Below are 11 crystals that contain oxygen with their volume per atom and refractive index, each calculated with PBEsol using the unnamed code.

```
crystal           structure  volume per atom (Å³)  long-wavelength refractive index
RbKNb2O6               I4mm                  13.1                               2.4
CaMgC2O6                R-3                  10.6                               1.7
NaLi3C2O6             P-3m1                  10.7                               1.6
YScNb2O8                I-4                  11.4                               2.3
BaTiO3                 Amm2                  12.7                               2.5
Cd2BiSbO6                R3                  13.6                               2.4
SiPbO3     cubic perovskite                  10.2                               2.5
CaCdC2O6                R-3                  11.8                               1.8
HfSnO4               I4_1/a                  11.3                               2.3
LuBO3                  R-3c                  11.2                               1.9
NaLiCO3            P6_3/mmc                  11.9                               1.5
```

There is no evident relation between volume per atom and refractive index in these data.